Overview of the volumes per atom of crystals that contain calcium

I computed the volumes per atom of 16 crystals that contain calcium at the PBEsol level with VASP 6.6.1, and the table below summarizes the values. The mean atomic mass in the table is not a result of the calculations but follows directly from the chemical formula.

```
crystal            structure  mean atomic mass (u)  volume per atom (Å³)
CaO                CsCl type                  28.0                  12.1
CaSiH6                  I4/m                   9.3                  13.2
CaSiH6                 Fm-3m                   9.3                  13.2
CaO                   I4_1md                  28.0                  13.5
CaO                rock salt                  28.0                  13.6
Ca5EuH9Br3                P1                  33.4                  14.8
CaRh2P2               I4/mmm                  61.6                  15.3
CsCaH3      cubic perovskite                  35.2                  18.8
CaAuSi                 P-6m2                  88.4                  20.6
CaS                rock salt                  36.1                  22.4
CaScBr5               P4/mmm                  69.2                  25.6
KCaCl3      cubic perovskite                  37.1                  30.0
CaMg               CsCl type                  32.2                  30.3
Ca3Mg             Cu3Au type                  36.1                  35.3
CaAgI3      cubic perovskite                 105.7                  35.7
CaSiI6                 Fm-3m                 103.7                  47.2
```

There is a general tendency for the volume per atom to be larger when the mean atomic mass is higher. For CaRh2P2 and CaMg, the trend is reversed: CaRh2P2 has the higher mean atomic mass of the two (61.6 u and 32.2 u), but the volume per atom of CaRh2P2 (15.3 Å³) is smaller than that of CaMg (30.3 Å³).

Another exception concerns CaAuSi and Ca3Mg. Although the mean atomic mass of CaAuSi is higher (88.4 u compared with 36.1 u), its volume per atom (20.6 Å³) is smaller than that of Ca3Mg (35.3 Å³). Averaged over the 3 crystals that contain oxygen, the volume per atom is 13.1 Å³. For the remaining crystals, the mean is 24.8 Å³. I obtain the largest volume per atom for CaSiI6, with 47.2 Å³, and the smallest for CaO (CsCl type), with 12.1 Å³.